Listed below are the volume per atom and density of 14 crystals of four elements. All values were obtained from PBEsol calculations in Quantum ESPRESSO.

```
crystal              volume per atom (Å³)  density (g/cm³)
TaWMo2N4 (P3m1)                      10.0             12.7
HfW2Si3Ge3 (I4mm)                    14.8             10.5
TiTaNbC3 (P-3m1)                     10.6              9.3
HfTi2Pb3O9 (P4/mmm)                  12.7              9.1
NaHf2BiO6 (Fm-3m)                    13.4              8.5
ZrTi2Pb3O9 (Pmm2)                    13.3              7.9
KHf2InO6 (P4/mmm)                    13.4              7.5
CaCoAgAs2 (I-4m2)                    18.2              6.5
YSc2In2N5 (R3m)                      12.3              6.4
Ta2AsPO10 (C2)                       13.3              5.6
GaIn4As2P3 (Imm2)                    25.4              5.0
KNaHgTe2 (P-4m2)                     36.3              4.7
Al5GaAs2N4 (P31m)                    14.0              4.1
KNaAgI3 (Pmm2)                       38.0              4.0
```

- The volume per atom tends to decrease as the density increases: crystals whose density is higher mostly have a smaller volume per atom.
- HfW2Si3Ge3 and YSc2In2N5 do not follow this trend. HfW2Si3Ge3 has the higher density (10.5 g/cm³ against 6.4 g/cm³), but its volume per atom is larger (14.8 Å³ against 12.3 Å³).
- The higher density of HfW2Si3Ge3 relative to YSc2In2N5 despite its larger volume per atom is explained by the mean atomic mass: 94.3 u for HfW2Si3Ge3 and 47.8 u for YSc2In2N5.
- The mean volume per atom is 29.2 Å³ over the 3 entries that contain sodium and 14.4 Å³ over all other entries.
- With 38.0 Å³, the volume per atom of KNaAgI3 is the largest in the set. With 10.0 Å³, that of TaWMo2N4 is the smallest.

These results do not show that every listed crystal can be prepared. Some of the structures are hypothetical.